A table of volume per atom and density for crystals with the spinel structure

We calculated the volume per atom and density of 18 crystals with the spinel structure with PET-OMAD-S. The calculations used UPET. The table gives the results. The mean atomic mass comes from the chemical formula, not from the calculations.

```
crystal	volume per atom (Å³)	mean atomic mass (u)	density (g/cm³)
FeNi2O4	9.1	33.89	6.18
Mg2SiO4	9.4	20.10	3.53
MgAl2O4	9.5	20.32	3.54
MgGa2O4	10.5	32.54	5.17
Sc2ZnO4	11.8	31.33	4.43
Na2MoO4	13.5	29.42	3.62
Ag2MoO4	14.0	53.67	6.38
CoNi2S4	14.1	43.51	5.14
ZnAl2S4	17.7	35.37	3.32
CuRh2Se4	19.0	83.61	7.30
Al2CdS4	19.2	42.09	3.64
Rb2MoO4	19.3	47.27	4.06
MgSc2S4	21.1	34.64	2.72
ZnIn2S4	21.2	60.47	4.75
MgIn2S4	22.3	54.60	4.07
In2HgS4	23.0	79.78	5.77
Lu2CdS4	23.5	84.37	5.95
CaY2Se4	29.7	76.25	4.26
```

The volume per atom is largest for CaY2Se4, at 29.7 Å³, and smallest for FeNi2O4, at 9.1 Å³. Mean atomic mass and volume per atom mostly rise together. A higher mean atomic mass usually comes with a larger volume per atom.

Ag2MoO4 and MgSc2S4 go against this trend. The mean atomic mass of Ag2MoO4 is higher (53.67 u against 34.64 u). Yet its volume per atom is smaller: 14.0 Å³ against 21.1 Å³. Ag2MoO4 and MgIn2S4 nearly match in mean atomic mass: 53.67 u against 54.60 u. In volume per atom they do not: 14.0 Å³ against 22.3 Å³. The 8 crystals that contain oxygen have a mean volume per atom of 12.1 Å³. The others have a mean of 21.1 Å³.